### Maximum shift of a host atom, defect formation energy and maximum gap near the Fermi level of lithium interstitials in crystals that contain nitrogen, calculated values

For 13 lithium interstitials in crystals that contain nitrogen, we calculated the maximum shift of a host atom, defect formation energy and maximum gap near the Fermi level with PBE, using VASP. The results are given below.

| crystal | crystal structure | defect | max. shift of a host atom (Å) | defect formation energy (eV) | max. gap near the Fermi level (eV) |
|---|---|---|---|---|---|
| AlN | wurtzite | Li interstitial, cell of 37 atoms | 0.127 | 4.01 | 4.00 |
| Si5GeN8 | I-4 | Li interstitial, cell of 29 atoms | 0.248 | 3.87 | 2.92 |
| Si2GeN4 | I-42d | Li interstitial, cell of 29 atoms | 0.200 | 3.29 | 2.78 |
| LiMgN | Imm2 | Li interstitial, −2.4% biaxial strain in the (110) plane, cell of 25 atoms | 0.131 | 3.24 | 2.39 |
| GaAlN2 | P3m1 | Li interstitial, cell of 37 atoms | 0.115 | 2.94 | 2.69 |
| Ge2SiN4 | I-42d | Li interstitial, cell of 29 atoms | 0.224 | 2.66 | 2.09 |
| Sc2AlN3 | Immm | Li interstitial, cell of 31 atoms | 0.345 | 2.41 | 0.73 |
| Sc4AlN5 | R-3m | Li interstitial, cell of 41 atoms | 0.263 | 1.96 | 0.24 |
| GaN | wurtzite | Li interstitial, +4.5% biaxial strain in the (0001) plane, cell of 37 atoms | 0.115 | 1.32 | 1.10 |
| Si3Ge3N8 | P-6 | Li interstitial, cell of 29 atoms | 0.247 | 1.26 | 2.75 |
| Ge3N4 | P31c | Li interstitial, cell of 29 atoms | 0.214 | 0.18 | 1.78 |
| Ti5SiN8 | I-4 | Li interstitial, cell of 29 atoms | 0.283 | 0.09 | 1.04 |
| Si2GeSn3N8 | Pm | Li interstitial, cell of 29 atoms | 0.233 | -0.96 | 0.91 |

Crystals with a larger maximum gap near the Fermi level tend to have a higher defect formation energy as well. The Li interstitial in Ge3N4 departs from this trend. Its maximum gap near the Fermi level is larger than that of the Li interstitial in Sc2AlN3 (1.78 eV against 0.73 eV), yet its defect formation energy is lower (0.18 eV against 2.41 eV).

The maximum gap near the Fermi level of the Li interstitial in Si2GeN4 (2.78 eV) is close to that of the Li interstitial in Si3Ge3N8 (2.75 eV), whereas their defect formation energy differs clearly, 3.29 eV compared with 1.26 eV. Of the crystals in the table, the Li interstitial in AlN has the highest defect formation energy (4.01 eV) and the Li interstitial in Si2GeSn3N8 the lowest defect formation energy (-0.96 eV). Energies are given for neutral defects, with the pure elements as the source and sink of exchanged atoms.